## Crystals that contain aluminium: net spin moment per atom and density of states near the Fermi level

The table below gives the net spin moment per atom and density of states near the Fermi level of 9 crystals that contain aluminium, as calculated with LDA in FLEUR. Structural relaxation preceded these calculations and was carried out with PBE. Unlike the other columns, the mean atomic mass requires no calculation, being fixed by the formula.

| crystal | mean atomic mass (u) | net moment per atom (μB) | DOS within 0.2 eV of the Fermi level (states/eV per atom) |
|---|---|---|---|
| AlInCo4Ru2 (R-3m) | 72.5 | 0.96 | 1.05 |
| Mn2AlInCo4 (R-3m) | 60.9 | 1.03 | 0.68 |
| AlFeNiRu (F-43m) | 60.6 | 0.98 | 0.95 |
| NbMn2Al (Heusler) | 57.4 | 0.49 | 0.85 |
| Mn2AlGa2 (Cmmm) | 55.3 | 0.96 | 0.68 |
| Mn6AlGaC2 (Fm-3m) | 45.0 | 0.74 | 0.80 |
| Ti3Al2Cu (P2/m) | 43.5 | 0.00 | 1.08 |
| Al2CoNi (Cmcm) | 42.9 | 0.00 | 0.71 |
| TiAl3O6 (R3) | 22.5 | 0.10 | 0.55 |

Averaged over the 4 crystals that contain manganese, the net spin moment per atom amounts to 0.80 μB. For the others, the average is 0.41 μB. A tendency is apparent: the net spin moment per atom is mostly larger in those crystals where the mean atomic mass is higher. The tendency does not hold for AlInCo4Ru2 and AlFeNiRu. With a mean atomic mass of 72.5 u, AlInCo4Ru2 lies above AlFeNiRu at 60.6 u, yet the net spin moment per atom of AlInCo4Ru2 is smaller, with 0.96 μB against 0.98 μB. Whether each of these crystals can actually be prepared is not established by such calculations. Some are known only as theoretical structures.